Below are the degree of spin polarisation near the Fermi level and volume per atom of 17 crystals that contain cerium. The values come from PBEsol calculations done in VASP, not from measurement.

| crystal | structure | degree of spin polarisation (%) | volume per atom (Å³) |
|---|---|---|---|
| Ce2AlFeO6 | Fm-3m | 99.68 | 10.36 |
| CeBiS2O | P4/nmm | 84.38 | 20.95 |
| Ce3InO | Pm-3m | 25.58 | 22.28 |
| Li3Ce2Ag | R-3m | 45.62 | 20.65 |
| CeIn3Hg2Rh | P-4m2 | 54.93 | 22.77 |
| Ce2BiO2 | I4/mmm | 89.21 | 20.16 |
| Ce2TiAlO6 | P4/mmm | 97.59 | 11.15 |
| Ce2AsO2 | I4/mmm | 94.71 | 17.81 |
| Ce3Sn | Cu3Au type | 35.10 | 25.66 |
| KCeRu2O6 | P4/mmm | 43.62 | 11.78 |
| CeGa2Pd2 | P4/nmm | 46.74 | 18.39 |
| LiCeBi | half-Heusler | 79.41 | 25.22 |
| CeGaO3 | cubic perovskite | 100.00 | 11.37 |
| Ce2CuO4 | I4/mmm | 80.88 | 12.91 |
| LaCeH6 | R-3m | 98.31 | 10.00 |
| CeAlGe | I4_1md | 76.35 | 21.46 |
| CePt | Cmcm | 46.56 | 22.44 |

Ce3Sn has the largest volume per atom in the table, 25.66 Å³, and LaCeH6 the smallest, 10.00 Å³. As a rule, the degree of spin polarisation near the Fermi level tends to be lower where the volume per atom is larger. Against the tendency, the degree of spin polarisation near the Fermi level of CeBiS2O is higher than that of KCeRu2O6 (84.38 % against 43.62 %), even though CeBiS2O has the larger volume per atom (20.95 Å³ against 11.78 Å³). With 20.95 Å³ and 20.65 Å³, CeBiS2O and Li3Ce2Ag are nearly equal in volume per atom, yet the degree of spin polarisation near the Fermi level is 84.38 % for CeBiS2O and 45.62 % for Li3Ce2Ag. For the 9 entries that contain oxygen, the volume per atom averages 15.42 Å³. The remaining entries average 20.82 Å³.